## Results for crystals of space group P3m1 that contain arsenic: maximum zone-centre phonon frequency without LO shift, minimum optical phonon frequency, density and c-axis lattice thermal conductivity at 300 K

Using UPET with PET-OMat-S, we computed the maximum zone-centre phonon frequency without LO shift, minimum optical phonon frequency, density and c-axis lattice thermal conductivity at 300 K of 14 crystals of space group P3m1 that contain arsenic. The table gives the values.

```
crystal      max. phonon at Γ, no LO shift (cm⁻¹)  min. optical phonon at Γ (cm⁻¹)  density (g/cm³)  c-axis lattice thermal conductivity at 300 K (W/(m K))
AlGaBAs3                                   611.03                            58.74              4.5                                                    17.2
Ga2BSbAs2                                  584.13                            52.63              5.3                                                    22.8
Al4AsP3                                    446.72                            68.33              2.7                                                    26.9
Al3AsP2                                    427.09                            75.18              2.8                                                    33.2
Ga2InAsP2                                  347.97                            50.60              4.6                                                    24.7
AlIn5As3P3                                 345.36                            31.27              4.7                                                    14.9
AlGaInAs3                                  345.00                            43.87              4.7                                                    12.4
Al4Sb3As                                   344.79                            42.03              4.0                                                    18.5
AlIn5Sb3As3                                327.76                            23.14              5.2                                                     4.2
CaMg2AsP                                   298.32                           129.81              2.8                                                     3.9
SrMg2AsP                                   289.58                           108.68              3.3                                                     4.1
In2AsP                                     286.26                            45.68              5.0                                                    30.7
Ga2SbAs                                    233.38                            45.05              5.2                                                     9.1
In2SbAs                                    188.14                            33.34              5.3                                                     7.9
```

In most cases, the crystals with the higher minimum optical phonon frequency showed the lower density. An exception to this was found in Ga2BSbAs2 compared with AlIn5As3P3: 52.63 cm⁻¹ against 31.27 cm⁻¹ for the minimum optical phonon frequency, which is higher for Ga2BSbAs2, but 5.3 g/cm³ against 4.7 g/cm³ for the density, which is higher for Ga2BSbAs2. The 6 crystals that contain indium had a mean minimum optical phonon frequency of 37.98 cm⁻¹, the others one of 72.56 cm⁻¹.